# Worked example with crystals that contain aluminium and their densities of states near the Fermi level

We calculated the densities of states near the Fermi level for 20 crystals that contain aluminium and collected the results in the table below. The method was LDA, and the program was FLEUR MaX-R8.1. We did not relax the structures in this step. They had already been relaxed with PBEsol. We did not calculate the mean atomic mass. It came straight from the formula of each crystal.

| crystal | structure | mean atomic mass (u) | DOS within 0.2 eV of the Fermi level (states/eV per atom) |
|---|---|---|---|
| AlPt5P | P4/mmm | 147.62 | 0.14 |
| La4AlAgSn2 | C2/m | 115.99 | 0.71 |
| AlPt | CsCl type | 111.03 | 0.32 |
| La6ZnAlC2 | P4/mmm | 94.98 | 1.08 |
| AlAg3 | Fm-3m | 87.65 | 0.26 |
| TiAlCoPt | P4mm | 82.22 | 0.86 |
| Al4CoNiPt2 | I4mm | 76.96 | 0.51 |
| AlCoAg2 | R-3m | 75.41 | 0.83 |
| AlNi2Cu4Pt | R-3m | 74.20 | 0.51 |
| Al2Cu4Pt | R3m | 71.89 | 0.33 |
| AlNi2Mo | Heusler | 60.08 | 0.83 |
| TaNbAl6 | C2/m | 54.47 | 0.14 |
| AlCoNi | half-Heusler | 48.20 | 1.68 |
| Al2CoCu | P4mm | 44.11 | 0.51 |
| Al3Ga2 | Immm | 44.08 | 0.39 |
| ZrAl3 | Cu3Au type | 43.04 | 0.45 |
| Al6CoNi3 | P3m1 | 39.69 | 0.38 |
| Al2Cu | I4/mcm | 39.17 | 0.34 |
| Li2AlPd | F-43m | 36.82 | 0.37 |
| TiAl3 | I4/mmm | 32.20 | 0.44 |

We split the table into two groups. The 6 crystals that contain cobalt had a mean density of states near the Fermi level of 0.79 states/eV per atom, and the rest had a mean of 0.45 states/eV per atom. We looked for a trend between the density of states near the Fermi level and the mean atomic mass and did not find one in this table.